# Band gaps of crystals of space group Pmm2 that contain lead

Below are the band gaps of 7 crystals of space group Pmm2 that contain lead. The values are results of LDA calculations carried out with Quantum ESPRESSO 7.5. Structural relaxation had been carried out beforehand with PBE. The mean atomic mass depends only on the formula and is therefore not a calculated result.

```
crystal,band gap (eV),mean atomic mass (u)
BaPbPI,0.00,125.6
HfTiPb2O6,2.32,73.7
Zn3Ni3Pb2,0.00,98.3
Pb2SeS,0.35,131.4
ScTaPb2O6,2.44,73.6
CdAg2Pb,0.00,133.8
BaSrHfPbO6,1.31,70.7
```

Of the crystals in the table, 3 contain oxygen. Their mean band gap is 2.02 eV, while that of the others is 0.09 eV. Crystals with a larger band gap mostly have a lower mean atomic mass. The trend is broken by Pb2SeS and Zn3Ni3Pb2. With 0.35 eV, Pb2SeS has a larger band gap than Zn3Ni3Pb2 with 0.00 eV, but the mean atomic mass of Pb2SeS (131.4 u) is higher than that of Zn3Ni3Pb2 (98.3 u). Calculations of this kind do not show whether all of these crystals can be made. Some of them exist only on paper.